Point defects in crystals that contain ruthenium: change in volume per atom, density of states near the Fermi level, substitution energy and distance to the site's neighbours

Calculations with r2SCAN in VASP 6.6.1 gave the change in volume per atom, density of states near the Fermi level, substitution energy and distance to the site's neighbours of 9 point defects in crystals that contain ruthenium. The table below shows the results.

```
crystal   crystal structure                      defect  change in volume (%)  DOS within 0.4 eV of the Fermi level (states/eV per atom)  substitution energy (eV)  mean distance to neighbours (Å)
RuB2                   Pmmn  Co-doped, cell of 24 atoms                  -1.6                                                        0.3                      1.08                           2.1235
CaRuO3               P6_322   Y-doped, cell of 30 atoms                  -0.8                                                        0.6                     -2.10                           2.2949
Al4RhRu3              Im-3m  Ni-doped, cell of 32 atoms                  -0.6                                                        0.6                      0.75                           2.5701
TaRu3            Cu3Au type  Mo-doped, cell of 32 atoms                  -0.4                                                        1.0                      0.78                           2.7071
NbAlRu2             Heusler  Zn-doped, cell of 32 atoms                   0.0                                                        0.2                      1.54                           2.6872
LaRuSi               P4/nmm  As-doped, cell of 24 atoms                   0.0                                                        0.6                     -0.33                           2.5092
Al7CuRu8             I4/mmm  Zn-doped, cell of 32 atoms                   0.1                                                        0.8                      1.80                           2.5853
YRu2Si2              I4/mmm  La-doped, cell of 25 atoms                   1.4                                                        0.5                      0.27                           3.2521
AlRu              CsCl type  Pb-doped, cell of 32 atoms                   2.6                                                        0.6                      2.29                           2.7913
```

Most crystals with a larger distance to the site's neighbours also show a larger change in volume per atom. The tendency does not hold for Mo-doped TaRu3 and Zn-doped Al7CuRu8. The distance to the site's neighbours of Mo-doped TaRu3 is larger: 2.7071 Å against 2.5853 Å. But its change in volume per atom is smaller: -0.4 % against 0.1 %. The change in volume per atom of Pb-doped AlRu is 2.6 %. This is the largest value in the table. The change in volume per atom of Co-doped RuB2 is the smallest, at -1.6 %. The defect energies assume neutral defects. Atoms are exchanged with the pure elements.